Below are the density, static permittivity and effective electron mass of 8 crystals of space group C2. None of these numbers are measured. They come from PBEsol calculations done in VASP 6.6.1.

<table>
<tr><th>crystal</th><th>density (g/cm³)</th><th>static relative permittivity</th><th>electron mass (mₑ)</th></tr>
<tr><td>GaPSe2S2</td><td>3.76</td><td>10</td><td>0.64</td></tr>
<tr><td>BPS2O2</td><td>2.56</td><td>7</td><td>0.60</td></tr>
<tr><td>YInSi2O7</td><td>4.50</td><td>9</td><td>0.46</td></tr>
<tr><td>Mg3ZnSi4O12</td><td>3.36</td><td>7</td><td>0.44</td></tr>
<tr><td>MgZn3Si4O12</td><td>3.95</td><td>8</td><td>0.42</td></tr>
<tr><td>Si3Ge2SnN8</td><td>4.96</td><td>12</td><td>0.31</td></tr>
<tr><td>SiGeSn2Se4S4</td><td>4.04</td><td>10</td><td>0.28</td></tr>
<tr><td>MgZn2Cd3S6</td><td>4.22</td><td>9</td><td>0.16</td></tr>
</table>

Among the crystals, 4 contain oxygen. Their average static permittivity is 8, against 10 for the rest of the table. If you compare densities and static permittivities, the crystals with the higher densities mostly also have the higher static permittivities. YInSi2O7 and GaPSe2S2 are a case where the trend breaks. Although YInSi2O7 has the higher density, at 4.50 g/cm³ versus 3.76 g/cm³, its static permittivity is lower, at 9 versus 10.